**Screening of point defects in crystals that contain tantalum by outward shift of the neighbours, maximum shift of a host atom and defect formation energy**

This table brings together the outward shift of the neighbours, maximum shift of a host atom and defect formation energy of 7 point defects in crystals that contain tantalum. The numbers come from calculations with SevenNet-l3i5 in SevenNet.

| crystal | crystal structure | defect | mean outward shift of neighbours (Å) | max. shift of a host atom (Å) | defect formation energy (eV) |
|---|---|---|---|---|---|
| TaSiC2 | P3m1 | C-on-Si antisite, cell of 36 atoms | −0.318 | 0.323 | 3.968 |
| Ta4Ru3W | I4/mmm | W vacancy, cell of 31 atoms | −0.048 | 0.188 | 1.365 |
| Sc2Ta2GaAs | F222 | As vacancy, cell of 35 atoms | −0.035 | 0.101 | 3.440 |
| TaNbAl6 | P4/mmm | Nb-on-Ta antisite, cell of 32 atoms | −0.001 | 0.007 | −0.320 |
| ZrTa2C3 | P2/m | Ta vacancy (site 1 of 3), cell of 23 atoms | 0.109 | 0.159 | 5.062 |
| TaNbCN | P-6 | Nb vacancy (3-fold site), cell of 35 atoms | 0.152 | 0.152 | 4.286 |
| TaNb3Se8 | P2/m | Se vacancy (site 4 of 4), cell of 23 atoms | 0.358 | 0.392 | 2.558 |

In this table, the outward shift of the neighbours and the defect formation energy show no clear relation to each other. The defect formation energy spans from −0.320 eV for the Nb-on-Ta antisite in TaNbAl6 up to 5.062 eV for the Ta vacancy in ZrTa2C3. The mean defect formation energy is 4.439 eV among the 3 crystals that contain carbon and 1.761 eV among the rest. The energies below are for neutral defects, taking the pure elements as the source and sink of atoms.